Crystals of space group P-4m2: formation energy and band gap

The table contains 8 crystals of space group P-4m2 together with their formation energy and band gap, which were calculated with LDA in VASP 6.6.1.

```
crystal	formation energy (eV/atom)	band gap (eV)
Zr3HfO8	-3.9037	4.1
YTaO4	-3.5050	2.2
ZrGeO4	-2.7245	1.1
Zr3HfS8	-1.5087	0.7
Zr3HfSe8	-1.0973	0.2
FePd3Pt4	-0.0749	0.0
Nb6AuIr	-0.2654	0.0
CoNi3PdPt3	-0.0324	0.0
```

I found that a larger band gap usually went together with a lower formation energy.

As a rule, LDA gives band gaps that are smaller than those measured.